The table holds calculated minimum direct gaps. It covers 14 crystals of four elements. The calculations used PBEsol in GPAW 26.7.0 with local orbitals. The atomic positions and cells were relaxed with HSE06 before this step. Unlike the other columns, the mean atomic mass follows from the formula.

\begin{tabular}{lrrr}
\hline
crystal & structure & mean atomic mass (u) & minimum direct gap (eV) \\
\hline
ScInCu2S4 & P222\_1 & 52 & 0.924 \\
MgBe3Ge4P8 & C2 & 37 & 1.088 \\
SiGeN2O & Cc & 29 & 3.941 \\
Li2ScInS4 & P222\_1 & 38 & 2.620 \\
Mg2Cd3Te3Se2 & Cm & 93 & 0.960 \\
MgGe2SeS2 & I4/mmm & 52 & 0.527 \\
ScInAu2S4 & P222\_1 & 85 & 1.280 \\
Cu2ZnSnS4 & I-4 & 55 & 0.175 \\
ScInAg2S4 & P222\_1 & 63 & 1.341 \\
AlAgHg2S4 & I-42m & 83 & 0.476 \\
NaAlHg2S4 & I-42m & 72 & 1.048 \\
BeCdSi2As4 & I-4 & 60 & 1.193 \\
MgSn2SeS2 & I4/mmm & 67 & 0.686 \\
MgPb2SeS2 & I4/mmm & 97 & 1.198 \\
\hline
\end{tabular}

The mean atomic mass does not predict the minimum direct gap here. No clear tendency is visible.

Whether each crystal can be made remains open. Some appear only on paper.